The table lists 11 films that contain oxygen with their minimum direct gap and mean nearest-neighbour distance. Every value comes from my r2SCAN calculations in the unnamed code.

```
crystal           crystal structure    film  minimum direct gap (eV)  mean nearest-neighbour distance (Å)
Li2GeO3(100)                 Cmc2_1   4.8 Å                     4.44                                1.783
Pb3O4(100)                     Pbam  17.0 Å                     1.79                                2.220
ScPO4(100)                      I-4  14.3 Å                     3.34                                1.593
VTlO3(010)                     Pbcm  21.9 Å                     3.03                                1.902
NaCoO2(11-20)                  R-3m   5.8 Å                     0.63                                1.958
In2O3(0001)                    R-3c  14.8 Å                     1.80                                2.093
HfO2(100)                  P4_2/nmc   8.8 Å                     3.83                                2.050
Na3VO4(100)                   I-42m   5.0 Å                     3.42                                1.878
Sr2Ca2BiSbO(100)               I4mm   9.5 Å                     0.27                                2.728
ZnGeO3(001)                    Pnma   7.5 Å                     2.02                                1.894
ThGeO4(001)                  I4_1/a  11.5 Å                     4.52                                1.864
```

Where the minimum direct gap is larger, the mean nearest-neighbour distance is mostly smaller. An exception I noticed is HfO2(100): its minimum direct gap of 3.83 eV is above the 2.02 eV of ZnGeO3(001), but its mean nearest-neighbour distance, 2.050 Å, is larger than the 1.894 Å I get for ZnGeO3(001). Split by whether they contain germanium, the crystals give mean minimum direct gaps of 3.66 eV (those 3) and 2.26 eV (the rest). I get the largest minimum direct gap for ThGeO4(001) (4.52 eV) and the smallest minimum direct gap for Sr2Ca2BiSbO(100) (0.27 eV).